# Computed band gaps of crystals of space group R3m

This table holds calculated values, not measured ones: the band gaps of 9 crystals of space group R3m, obtained with BLYP in VASP. The geometries were fixed in advance by a relaxation with PBEsol, and these calculations used them as they were. Unlike the other columns, the mean atomic mass follows from the formula alone.

| crystal | band gap (eV) | mean atomic mass (u) |
|---|---|---|
| In5AsP4 | 0.245 | 77 |
| ZrSi3Ge2C2 | 0.000 | 43 |
| InAgAu | 0.000 | 140 |
| Al5AsP4 | 1.535 | 33 |
| Ga5AsP4 | 1.293 | 55 |
| ZrSi2N4 | 2.243 | 29 |
| Ag4Sb4Se7S | 0.000 | 94 |
| YZnGaO4 | 2.502 | 41 |
| GeS | 0.284 | 52 |

Crystals with a larger band gap mostly have a lower mean atomic mass. Compare In5AsP4 with ZrSi3Ge2C2. Although In5AsP4 has the larger band gap, 0.245 eV against 0.000 eV, its mean atomic mass of 77 u is higher than that of ZrSi3Ge2C2, 43 u. For Al5AsP4 1.535 eV, Ga5AsP4 1.293 eV, In5AsP4 0.245 eV, where one element is replaced by the next heavier member of its group, the band gap goes down every time.